The mean nearest-neighbour distance, ionisation energy and minimum direct gap of films that contain indium

The following table gathers calculated mean nearest-neighbour distance, ionisation energy and minimum direct gap for 9 films that contain indium. The calculations were performed in VASP 6.6.1 at the PBE level.

| crystal | crystal structure | film | mean nearest-neighbour distance (Å) | ionisation energy (eV) | minimum direct gap (eV) |
|---|---|---|---|---|---|
| Li2InCuP2(001) | – | 7 Å, Li at the surface | 2.743 | 3.434 | 0.71 |
| Al4InSb5(100) | Imm2 | 8.9 Å | 2.702 | 4.819 | 0.84 |
| InAs(110) | zinc blende | 6.6 Å | 2.670 | 4.910 | 0.83 |
| AlInSbAs(110) | P222_1 | 4.4 Å | 2.552 | 5.155 | 1.28 |
| AlGaInAs3(010) | Cm | 6.2 Å | 2.505 | 5.100 | 0.92 |
| Ga3InAs4(010) | Cm | 4.1 Å | 2.456 | 5.438 | 1.80 |
| InB2Sb3(100) | Imm2 | 3.9 Å | 2.333 | 4.772 | 1.08 |
| InN(110) | zinc blende | 3.6 Å | 2.071 | 5.447 | 1.19 |
| AlGaInN3(100) | – | 10 Å, Ga at the surface | 1.947 | 5.535 | 1.03 |

The extremes of mean nearest-neighbour distance are found in Li2InCuP2(001) (2.743 Å) and AlGaInN3(100) (1.947 Å). In most cases, the crystal with the larger mean nearest-neighbour distance of a given pair is the one with the lower ionisation energy. The tendency does not hold for AlInSbAs(110) and InB2Sb3(100). Although the mean nearest-neighbour distance of AlInSbAs(110) is larger (2.552 Å as against 2.333 Å), its ionisation energy of 5.155 eV is higher than the 4.772 eV of InB2Sb3(100).